### Calculated maximum zone-centre phonon frequency without LO shift, effective hole mass, volume per atom and formation energy of crystals of space group C2/m

We calculated the maximum zone-centre phonon frequency without LO shift, effective hole mass, volume per atom and formation energy of 9 crystals of space group C2/m with PBE+D3(BJ) in GPAW 26.7.0 and give the results in the table.

\begin{tabular}{lrrrr}
\hline
crystal & max. phonon at Γ, no LO shift (cm⁻¹) & hole mass (mₑ) & volume per atom (Å³) & formation energy (eV/atom) \\
\hline
AlAgCl4 & 404.14 & 3.04 & 22.34 & -1.2159 \\
MgCdCl4 & 297.13 & 1.46 & 23.46 & -1.6047 \\
AlCuI4 & 284.54 & 0.95 & 30.55 & -0.6780 \\
PtSnS4 & 329.82 & 0.85 & 20.08 & -0.5195 \\
SnSeS & 302.18 & 0.75 & 24.09 & -0.4573 \\
NbBiBr8 & 277.26 & 0.51 & 32.16 & -0.9719 \\
InS & 292.61 & 0.31 & 22.87 & -0.6215 \\
In2SeS & 265.26 & 0.28 & 24.28 & -0.5454 \\
As2Se3 & 241.67 & 0.26 & 22.78 & -0.1272 \\
\hline
\end{tabular}

In most cases a crystal whose maximum zone-centre phonon frequency without LO shift is higher than another's also has an effective hole mass that is larger. Compare PtSnS4 and MgCdCl4: the maximum zone-centre phonon frequency without LO shift is 329.82 cm⁻¹ for PtSnS4 and 297.13 cm⁻¹ for MgCdCl4, while the effective hole mass is 0.85 mₑ and 1.46 mₑ. So here the higher maximum zone-centre phonon frequency without LO shift goes with the smaller effective hole mass. Averaged over the 3 crystals that contain selenium, the maximum zone-centre phonon frequency without LO shift is 269.70 cm⁻¹. Over the rest it is 314.25 cm⁻¹. A similar maximum zone-centre phonon frequency without LO shift does not mean a similar effective hole mass: MgCdCl4 and InS have maximum zone-centre phonon frequencies without LO shift of 297.13 cm⁻¹ and 292.61 cm⁻¹ but effective hole masses of 1.46 mₑ and 0.31 mₑ. Of the crystals in the table, AlAgCl4 has the highest maximum zone-centre phonon frequency without LO shift, 404.14 cm⁻¹, and As2Se3 the lowest, 241.67 cm⁻¹.